Table of Young's modulus, minimum optical phonon frequency and volume per atom, crystals that contain nickel

Calculated Young's modulus, minimum optical phonon frequency and volume per atom for 8 crystals that contain nickel follow. Method: SevenNet-l3i5, program: SevenNet.

\begin{tabular}{lrrr}
\hline
crystal & Young's modulus (GPa) & min. optical phonon at Γ (cm⁻¹) & volume per atom (Å³) \\
\hline
Ni3AuSn4 (P2/m) & 72.53 & 37.61 & 18.83 \\
NiCu4Au3Sn4 (Amm2) & 53.78 & 23.04 & 17.98 \\
Ni3AgSn2Sb (Cm) & 81.23 & 61.56 & 17.71 \\
HfNbNi2 (P4/mmm) & 79.28 & 75.46 & 15.48 \\
Ni3Pd3Si2 (Pmmm) & 154.72 & 48.61 & 12.77 \\
Ni2Pd (P-3m1) & 171.56 & 83.70 & 12.67 \\
VCo2Ni2Si3 (Pm) & 115.43 & 82.02 & 11.64 \\
Mn2CoNi (P2/m) & 343.98 & 101.62 & 10.55 \\
\hline
\end{tabular}

Minimum optical phonon frequency is highest for Mn2CoNi, at 101.62 cm⁻¹, and lowest for NiCu4Au3Sn4, at 23.04 cm⁻¹. The table shows volume per atom falling as minimum optical phonon frequency rises. Crystals with a higher minimum optical phonon frequency mostly have a smaller volume per atom. Compare Ni3AuSn4 and NiCu4Au3Sn4: minimum optical phonon frequency is 37.61 cm⁻¹ and 23.04 cm⁻¹, volume per atom is 18.83 Å³ and 17.98 Å³. So Ni3AuSn4 has the higher minimum optical phonon frequency but the larger volume per atom. The 3 crystals that contain tin have a mean minimum optical phonon frequency of 40.74 cm⁻¹. The others average 78.28 cm⁻¹.